Computed work function, band gap, surface energy and density of states near the Fermi level of films with (11-20) faces

Let's start with the table. It holds the work function, band gap, surface energy and density of states near the Fermi level of 13 films with (11-20) faces, all computed with PBE in Quantum ESPRESSO.

```
crystal            crystal structure    film  work function (eV)  band gap (eV)  surface energy (J/m²)  DOS within 0.2 eV of the Fermi level (states/eV per atom)
TiVC2(11-20)                    R-3m   7.5 Å                 4.1            0.0                   3.22                                                       0.36
TiNbC(11-20)                    P3m1   4.6 Å                 3.5            0.0                   2.68                                                       0.69
TiWN(11-20)                     P3m1   4.5 Å                 3.4            0.0                   2.60                                                       0.67
Hf3N2(11-20)                     R3m   4.8 Å                 3.5            0.0                   2.21                                                       0.77
MoN(11-20)                   WC type   7.2 Å                 4.3            0.0                   1.92                                                       0.68
TaAl(11-20)                     R-3m   4.4 Å                 3.9            0.0                   1.84                                                       0.83
CoSi2(11-20)               CdI2 type   5.6 Å                 4.7            0.0                   1.39                                                       0.83
VMnN2(11-20)                    R-3m   5.8 Å                 4.3            0.0                   1.33                                                       0.66
Sc4GaIn(11-20)                 P-6m2   5.0 Å                 3.5            0.0                   1.10                                                       1.86
PdPtBiSb(11-20)                 P3m1   4.3 Å                 3.8            0.0                   0.44                                                       0.51
InAu2BiSb2(11-20)                R3m   7.0 Å                 4.3            0.0                   0.37                                                       0.44
CdHg(11-20)                     R-3m  14.2 Å                 4.1            0.0                   0.28                                                       0.38
K2Ba3Sr3(11-20)                  R3m  10.6 Å                 2.4            0.0                   0.25                                                       1.40
```

Of all the crystals here, TiVC2(11-20) has the highest surface energy, at 3.22 J/m², and K2Ba3Sr3(11-20) has the lowest, at 0.25 J/m². If you look for a relation between the density of states near the Fermi level and the surface energy here, you won't find a clear one. Averaged over the 3 crystals that contain titanium, the surface energy is 2.83 J/m². Over the remaining crystals it is 1.11 J/m². TiWN(11-20) and VMnN2(11-20) have nearly the same density of states near the Fermi level, 0.67 states/eV per atom and 0.66 states/eV per atom, but their surface energy differs clearly: 2.60 J/m² against 1.33 J/m².